This page collects band gap and ionisation energy for 11 films that contain silicon. All values come from AM05 calculations in SIESTA 5.4.2. A relaxation with PBEsol provides the crystal structures for these calculations.

```
crystal         crystal structure              film  band gap (eV)  ionisation energy (eV)
Si2Sn(101)               I4_1/amd   8.0 Å, H-capped           0.77                   4.299
SiSn(010)                      Cm   8.4 Å, H-capped           1.04                   4.411
SnGeSiC(11-20)               P3m1             7.4 Å           0.33                   4.448
Si3Ge2(001)                  C2/m  16.0 Å, H-capped           0.97                   4.566
MgSiN2(100)                Pna2_1             7.9 Å           2.28                   4.580
CdSiCS(11-20)                P3m1             6.7 Å           0.96                   4.593
SiGeSn2(11-20)                R3m   4.2 Å, H-capped           1.81                   4.839
SiC(110)              zinc blende  10.8 Å, H-capped           1.68                   4.968
ZnSiN2(100)                Pna2_1            10.5 Å           2.16                   5.464
Lu2Si2O7(110)                C2/m            10.6 Å           4.27                   6.483
SiO2(100)                  rutile            10.5 Å           4.47                   8.495
```

The table shows a tendency for ionisation energy and band gap to rise together. One departure is seen for SiC(110), whose ionisation energy of 4.968 eV is higher than the 4.580 eV of MgSiN2(100), while its band gap of 1.68 eV is smaller than the 2.28 eV of MgSiN2(100). A mean band gap of 0.99 eV holds for the 4 crystals that contain tin, against 2.40 eV for the remaining ones.